## Calculated band gaps of crystals of space group Cm

This table holds the band gaps for 10 crystals of space group Cm. None of it is measured: the numbers were computed with PBE, using GPAW. The atomic positions and cell shapes used here were obtained earlier with PBEsol. We list the mean atomic mass for reference only, since it comes from the formula and not from the calculations. Calculations of this kind do not tell us whether all of these crystals can be made, and some of them exist only on paper.

```
crystal         band gap (eV)  mean atomic mass (u)
Y2HfTiO7                4.198                    47
K2IBrO6                 2.448                    38
GeB12C2                 2.295                    15
Zn3AlGa2In3O12          1.405                    43
AlIn4P5                 1.070                    64
In2Sb2Te3S3             0.513                    95
TaNbP2                  0.000                    84
VW2Si3Ge3               0.000                    80
AlBAs2                  0.000                    47
Nb3WC2                  0.000                    81
```

Crystals with a larger band gap tend to have a lower mean atomic mass, though this is a tendency and not a strict rule. For In2Sb2Te3S3 and VW2Si3Ge3 the rule breaks down. The band gap is 0.513 eV for In2Sb2Te3S3 and 0.000 eV for VW2Si3Ge3, while the mean atomic mass is 95 u for In2Sb2Te3S3 and 80 u for VW2Si3Ge3, so the mean atomic mass of In2Sb2Te3S3 is higher. If we take only the 3 crystals that contain oxygen, the band gap averages 2.684 eV. Over the remaining crystals it averages 0.554 eV.